### Density of states near the Fermi level, degree of spin polarisation near the Fermi level and maximum atomic spin moment computed for crystals that contain tellurium

The table lists 8 crystals that contain tellurium with their density of states near the Fermi level, degree of spin polarisation near the Fermi level and maximum atomic spin moment. Every value comes from my r2SCAN calculations in GPAW. The crystal structures I started from were relaxed with PBEsol.

| crystal | structure | DOS within 0.2 eV of the Fermi level (states/eV per atom) | degree of spin polarisation (%) | max. spin moment of an atom (μB) |
|---|---|---|---|---|
| RbMnTe2 | I-4m2 | 0.4 | 100.0 | 3.956 |
| LiVTe2 | R-3m | 0.8 | 91.1 | 2.113 |
| Sr2TiVTe6 | P-3m1 | 0.8 | 44.9 | 1.752 |
| V2SbTe | P-6m2 | 0.6 | 43.9 | 1.853 |
| ZnCrTe2 | R-3m | 0.4 | 33.8 | 3.316 |
| Mn2GaAgTe4 | I-42m | 0.0 | 18.6 | 4.264 |
| Mn3CrTe4 | P-3m1 | 0.3 | 13.9 | 3.904 |
| MnZnTe2 | R-3m | 0.4 | 13.1 | 4.000 |

- I averaged the density of states near the Fermi level separately: 0.7 states/eV per atom for the 3 crystals that contain vanadium, and 0.3 states/eV per atom for the rest.
- There is a loose tendency for crystals with a larger maximum atomic spin moment to have a lower density of states near the Fermi level.
- Compare MnZnTe2 with Mn3CrTe4. The maximum atomic spin moment of MnZnTe2 is 4.000 μB, that of Mn3CrTe4 3.904 μB, but the density of states near the Fermi level of MnZnTe2, 0.4 states/eV per atom, is higher than that of Mn3CrTe4, 0.3 states/eV per atom.